# Volume per atom, formation energy, minimum optical phonon frequency and shear modulus for a set of crystals of four elements

The table lists the volume per atom, formation energy, minimum optical phonon frequency and shear modulus of 10 crystals of four elements, calculated with PET-OMat-S+D3(BJ) in UPET.

```
crystal	structure	volume per atom (Å³)	formation energy (eV/atom)	min. optical phonon at Γ (cm⁻¹)	shear modulus (GPa)
TiSn3SeS7	P3m1	22.08	-0.711	14.26	19.86
InSb3Te3Se3	R3m	28.60	-0.229	21.84	15.20
Mg3TeSeS	P3m1	26.74	-1.145	23.10	12.83
In4TeSe2S	Pm	30.26	-0.455	34.14	13.07
HfPt2Se5S	Cm	21.37	-0.704	40.93	23.48
GaSb3Te4Se2	Pm	28.09	-0.187	40.99	15.44
Al3Ga2InP6	Pm	21.01	-0.450	59.04	44.51
YSc3InN5	I4mm	12.22	-1.581	100.68	128.51
ZrTiCo2Sb2	P-4m2	17.36	-0.740	108.79	82.19
WMoTe2S2	Cm	21.39	-0.544	109.66	27.61
```

On the whole, the crystals whose volume per atom is larger are those whose shear modulus is lower. One counterexample is InSb3Te3Se3, whose volume per atom of 28.60 Å³ is larger than that of Mg3TeSeS (26.74 Å³), although its shear modulus, 15.20 GPa, is higher than the 12.83 GPa of Mg3TeSeS. Of the crystals listed, 6 contain selenium. Their mean shear modulus is 16.65 GPa, while that of the others is 70.70 GPa. The shear modulus ranges from 12.83 GPa for Mg3TeSeS to 128.51 GPa for YSc3InN5.